# Crystals with the spinel structure: density, lattice parameter a and band gap

Below are the density, lattice parameter a and band gap of 7 crystals with the spinel structure. They were calculated, not measured. The method was PBE, and the program was CP2K. The mean atomic mass was taken from the formula. The calculations do not affect it. Measured volumes are usually slightly smaller than those from PBE. The calculated densities are correspondingly slightly low.

```
crystal   mean atomic mass (u)  density (g/cm³)  a (Å)  band gap (eV)
CrNi2S4                   42.5            4.564   9.53            0.0
MgCo2O4                   29.5            4.960   8.20            0.9
Cr2CuSe4                  69.1            5.609  10.46            0.0
MgAl2S4                   29.5            2.539  10.26            2.7
Lu2CdSe4                 111.2            6.487  11.68            0.6
CdCo2O4                   42.0            6.450   8.46            0.7
FeNi2S4                   43.1            4.803   9.41            0.0
```

Crystals with a larger band gap mostly have a lower mean atomic mass. An exception appears with Lu2CdSe4 and CrNi2S4. With 0.6 eV, Lu2CdSe4 has the larger band gap, while CrNi2S4 has 0.0 eV. The mean atomic mass of Lu2CdSe4, 111.2 u, is higher than the 42.5 u of CrNi2S4.